The density of states near the Fermi level and defect formation energy of point defects in crystals that contain silicon

The table below lists the density of states near the Fermi level and defect formation energy of 16 point defects in crystals that contain silicon, all of which I calculated with PBE in VASP 6.6.1.

| crystal | crystal structure | defect | DOS within 0.4 eV of the Fermi level (states/eV per atom) | defect formation energy (eV) |
|---|---|---|---|---|
| Si3GeSn2C4 | P3m1 | Ge-on-C antisite (next to 1 Si), cell of 40 atoms | 0.1 | 2.9 |
| W2MoSi6 | C2/m | Si vacancy (next to 3 Mo, 5 Si and 2 W), cell of 26 atoms | 0.3 | 2.6 |
| SnGeSiC | R3m | Si vacancy, cell of 27 atoms | 0.2 | 2.4 |
| W3Si4Ge2 | Fmm2 | W vacancy (next to 4 Ge and 6 Si), cell of 26 atoms | 0.2 | 2.3 |
| CoPt3Si4 | Pm | Pt vacancy (site 2 of 3), cell of 31 atoms | 0.3 | 2.1 |
| ZrCuSi2 | P4/nmm | Si vacancy (4-fold site), −1% biaxial strain in the (001) plane, cell of 31 atoms | 0.4 | 2.1 |
| Ni5Pt3Si8 | Pm | Ni vacancy (site 4 of 5), cell of 31 atoms | 0.3 | 1.8 |
| MoSi2C3 | P3m1 | Si-on-C antisite (next to 3 Mo and 1 Si), cell of 24 atoms | 0.3 | 1.6 |
| Si7Ge | R3 | Si-on-Ge antisite, cell of 32 atoms | 0.1 | 1.3 |
| Ni3PtSi4 | Pmc2_1 | Ni-on-Si antisite (site 3 of 4), cell of 32 atoms | 0.4 | 1.0 |
| WSiGe | Fmm2 | Ge-on-Si antisite (next to 3 Ge, 2 Si and 5 W), cell of 27 atoms | 0.2 | 0.6 |
| SiGeSn2 | R3m | Ge vacancy, cell of 27 atoms | 0.3 | -0.1 |
| Hf5Si3 | P6_3/mcm | H interstitial, cell of 33 atoms | 0.5 | -0.2 |
| W3MoSi7Ge | Amm2 | Mo-on-W antisite (next to 10 Si), cell of 24 atoms | 0.2 | -0.5 |
| Si3C | P-4m2 | O interstitial, cell of 33 atoms | 0.1 | -2.4 |
| Si7C | Amm2 | O interstitial, cell of 33 atoms | 0.1 | -3.0 |

Of all the crystals in the table, the Ge-on-C antisite in Si3GeSn2C4 has the highest defect formation energy (2.9 eV) and the O interstitial in Si7C the lowest (-3.0 eV). I also checked whether the density of states near the Fermi level depends on the defect formation energy, but the values in the table show no clear link.

All defects I considered are neutral. Their energies refer to atoms exchanged with the pure elements.